Minimum direct gaps for crystals of four elements

Calculations with PBE in CP2K supplied the minimum direct gaps shown here for 8 crystals of four elements. Relaxation of the structures had been done with PBEsol ahead of these runs. Values of mean atomic mass follow from the formula alone.

```
crystal	structure	mean atomic mass (u)	minimum direct gap (eV)
Zn2InAgSe4	I-42m	84	0.497
ScGe2SbTe5	Cm	106	0.513
Ga2In3AsP4	Imm2	68	0.560
Al3Ga2As3P2	R3m	51	1.265
YAl3In2N6	P3m1	40	1.651
La2ZnSnO6	P4/mmm	56	2.514
LaLuAl2O6	P4/nbm	46	3.433
La2YAlO6	R-3	49	4.762
```

- Across the table, mean atomic mass mostly falls as minimum direct gap increases, so a larger minimum direct gap tends to mean a lower mean atomic mass.
- Consider La2YAlO6 and YAl3In2N6. Although the minimum direct gap of La2YAlO6 is larger (4.762 eV against 1.651 eV), its mean atomic mass is higher: 49 u against 40 u.
- Values of minimum direct gap range from 0.497 eV for Zn2InAgSe4 up to 4.762 eV for La2YAlO6.